**Comparing arsenic-doped crystals that contain sulfur by distance to the site's neighbours, substitution energy and maximum gap near the Fermi level**

In this example, the unnamed code and PBE were used to calculate the distance to the site's neighbours, substitution energy and maximum gap near the Fermi level for 10 arsenic-doped crystals that contain sulfur, and the results are collected in the table below.

| crystal | crystal structure | defect | mean distance to neighbours (Å) | substitution energy (eV) | max. gap near the Fermi level (eV) |
|---|---|---|---|---|---|
| InTlP2S7 | C2 | As-doped, cell of 33 atoms | 2.2055 | 1.0 | 1.7 |
| ZnS | P6_3mc | As-doped, cell of 36 atoms | 2.4160 | 2.5 | 1.6 |
| ZnCdSeS | Pmm2 | As-doped, cell of 32 atoms | 2.5191 | 2.2 | 0.8 |
| Mg2Zn3SnSe3S3 | P31m | As-doped, cell of 36 atoms | 2.5288 | 1.3 | 0.3 |
| Zn3Cd8HgSe10S2 | P1 | As-doped, cell of 24 atoms | 2.5395 | 1.7 | 0.4 |
| ZnCd3SeS3 | Pmm2 | As-doped, cell of 32 atoms | 2.5623 | 2.2 | 0.7 |
| Cd2SeS | Pm | As-doped, cell of 32 atoms | 2.6289 | 2.0 | 0.4 |
| Bi4Te3S3 | – | As-doped, sheet, cell of 20 atoms | 2.8439 | 1.5 | 0.7 |
| Pb4SeS3 | R-3m | As-doped, cell of 32 atoms | 2.9863 | 1.7 | 0.2 |
| Pb4TeSeS2 | R3m | As-doped, cell of 32 atoms | 3.0151 | 1.6 | 0.3 |

A quick scan shows that the distance to the site's neighbours ranges from 2.2055 Å for As-doped InTlP2S7 up to 3.0151 Å for As-doped Pb4TeSeS2. As a general pattern, the distance to the site's neighbours tends to be smaller where the maximum gap near the Fermi level is larger. Some crystals may not follow it. Not every pair follows it. Compare As-doped Bi4Te3S3 and As-doped Mg2Zn3SnSe3S3: the maximum gap near the Fermi level of As-doped Bi4Te3S3 is 0.7 eV, that of As-doped Mg2Zn3SnSe3S3 is 0.3 eV, but for the distance to the site's neighbours we find 2.8439 Å for As-doped Bi4Te3S3 and 2.5288 Å for As-doped Mg2Zn3SnSe3S3, so the distance to the site's neighbours of As-doped Bi4Te3S3 is larger. If we average separately, the 5 crystals that contain zinc reach a mean distance to the site's neighbours of 2.5131 Å, and the rest reach 2.7359 Å. All defects here are neutral. Their energies refer to atoms exchanged with the pure elements.